# Density of states near the Fermi level, density and volume per atom of crystals of space group P-6m2

Calculations with PBE in CP2K give the density of states near the Fermi level, density and volume per atom shown here. The set holds 14 crystals of space group P-6m2. The formula fixes the mean atomic mass. It is not an output of the calculations. Usually, PBE gives slightly larger volumes than measured. As a result, densities are slightly too low.

| crystal | DOS within 0.2 eV of the Fermi level (states/eV per atom) | density (g/cm³) | volume per atom (Å³) | mean atomic mass (u) |
|---|---|---|---|---|
| Ta2WCN2 | 0.27 | 15.0 | 10.8 | 98 |
| Au2PdSn | 0.48 | 11.9 | 21.6 | 155 |
| Au2SnBi | 0.46 | 11.8 | 25.5 | 180 |
| Nb4ZnPbC2 | 0.50 | 8.7 | 15.9 | 84 |
| LaNi4Cu | 0.93 | 8.2 | 14.8 | 73 |
| La2VMoN4 | 0.39 | 7.9 | 12.7 | 60 |
| La2TiMoN4 | 0.26 | 7.5 | 13.2 | 60 |
| Al3WN4 | 0.22 | 7.3 | 9.1 | 40 |
| Mn2SbAs | 0.57 | 6.7 | 19.0 | 77 |
| Ba2Hf2Te3Se3 | 0.23 | 6.3 | 32.8 | 125 |
| Ge3Pb | 0.16 | 6.2 | 28.6 | 106 |
| SrPbP | 0.35 | 5.9 | 30.4 | 109 |
| ScTiInC | 0.63 | 5.5 | 16.7 | 55 |
| Al3InC3 | 0.28 | 4.0 | 13.8 | 33 |

Crystals with a higher mean atomic mass mostly have a larger volume per atom as well. The trend is not strict. Take Ta2WCN2 and ScTiInC. Ta2WCN2 has the higher mean atomic mass, 98 u against 55 u. But its volume per atom is smaller, 10.8 Å³ against 16.7 Å³. Group the crystals by whether they contain nitrogen. There are 4 that do, with a mean volume per atom of 11.4 Å³. The others have a mean of 21.9 Å³. Volume per atom spans from 9.1 Å³ for Al3WN4 to 32.8 Å³ for Ba2Hf2Te3Se3. So Ba2Hf2Te3Se3 has the largest volume per atom and Al3WN4 the smallest volume per atom.